# A table of mean nearest-neighbour distance and density for crystals that contain zirconium

The mean nearest-neighbour distance and density shown below were not measured but calculated, with r2SCAN+D3(BJ) in VASP, for 16 crystals that contain zirconium. The mean atomic mass is listed only for comparison, since it can be found from the formula without any calculation.

```
crystal      structure  mean atomic mass (u)  mean nearest-neighbour distance (Å)  density (g/cm³)
Zr3SiS8          P-3m1                 46.52                                2.433             3.57
ZrTiSeS3          P3m1                 52.37                                2.513             4.02
ZrSnS4            C2/m                 56.36                                2.555             4.06
ZrSeS2              Pm                 58.58                                2.389             4.40
ZrSeS             P3m1                 67.42                                2.604             4.59
ZrSeS            P-3m1                 67.42                                2.646             4.66
ZrSeS              R3m                 67.42                                2.623             4.66
ZrWS4            P-3m1                 67.22                                2.487             5.57
ZrTiSn3Se10         Cm                 85.66                                2.655             5.58
Zr2TeSe3         P-3m1                 91.16                                2.742             5.67
ZrHfTi2Se8        P3m1                 83.10                                2.615             5.85
ZrHfTeSeS2          Pm                 90.07                                2.625             5.87
ZrSn3Te8            Cm                122.35                                2.930             6.28
ZrHf2TiSe8       P-3m1                 93.99                                2.643             6.39
ZrPtSe2S2         P3m1                 84.73                                2.521             6.41
ZrHf2Se6          C2/m                102.45                                2.664             6.74
```

If we sort the table by mean nearest-neighbour distance, ZrSn3Te8 comes out on top with 2.930 Å, and ZrSeS2 sits at the bottom with 2.389 Å. As a rule of thumb for this table, a larger mean nearest-neighbour distance mostly comes with a higher mean atomic mass, even if not every pair of crystals follows it. We should not expect the rule to hold for every pair. For ZrSeS (P-3m1) and ZrPtSe2S2, the mean nearest-neighbour distance values are 2.646 Å and 2.521 Å, so ZrSeS (P-3m1) has the larger one, but the mean atomic mass values are 67.42 u and 84.73 u, and the mean atomic mass of ZrSeS (P-3m1) is lower. ZrTiSeS3 and ZrPtSe2S2 are close in mean nearest-neighbour distance, at 2.513 Å and 2.521 Å, but they differ clearly in mean atomic mass, which is 52.37 u for ZrTiSeS3 and 84.73 u for ZrPtSe2S2.